For 14 films that contain silver, the table gives the mean nearest-neighbour distance and work function as calculated with PBE in Quantum ESPRESSO.

| crystal | crystal structure | film | mean nearest-neighbour distance (Å) | work function (eV) |
|---|---|---|---|---|
| Ag2PdO2(010) | Immm | 4.6 Å | 2.1532 | 5.034 |
| Ag3O4(010) | P2_1/c | 9.3 Å | 2.0296 | 6.158 |
| Ca2Ag7(001) | Cmcm | 14.3 Å | 2.9117 | 3.909 |
| AlAg(111) | – | 10 Å, Al at the surface | 2.8484 | 4.227 |
| AgPb(110) | – | 13 Å, Ag at the surface | 3.1039 | 3.914 |
| Ag3Au2Pb5(110) | – | 13 Å, Au at the surface | 3.1042 | 4.054 |
| CuAgSn(001) | I4/mmm | 12.8 Å | 2.7424 | 4.291 |
| CuAgS2(010) | P2_1/c | 4.8 Å | 2.2513 | 5.793 |
| Sc3Ag2Au4(001) | – | 13 Å, Ag at the surface | 2.8932 | 4.305 |
| In4NiAg(100) | I422 | 13.6 Å | 2.7341 | 3.950 |
| NiCuAgSn(110) | F-43m | 8.9 Å | 2.6328 | 4.348 |
| YAgPb(10-10) | P-62m | 6.5 Å | 2.9870 | 3.281 |
| Ti2Ag(001) | I4/mmm | 12.1 Å | 2.8584 | 3.899 |
| Li2Ag3Pb5(110) | – | 13 Å, Li at the surface | 3.0657 | 3.568 |

Crystals with a larger mean nearest-neighbour distance mostly have a smaller work function. Compare Ag3Au2Pb5(110) with Ti2Ag(001): the mean nearest-neighbour distance is 3.1042 Å and 2.8584 Å, so Ag3Au2Pb5(110) has the larger mean nearest-neighbour distance. The work function of Ag3Au2Pb5(110) (4.054 eV) is nevertheless larger than that of Ti2Ag(001) (3.899 eV).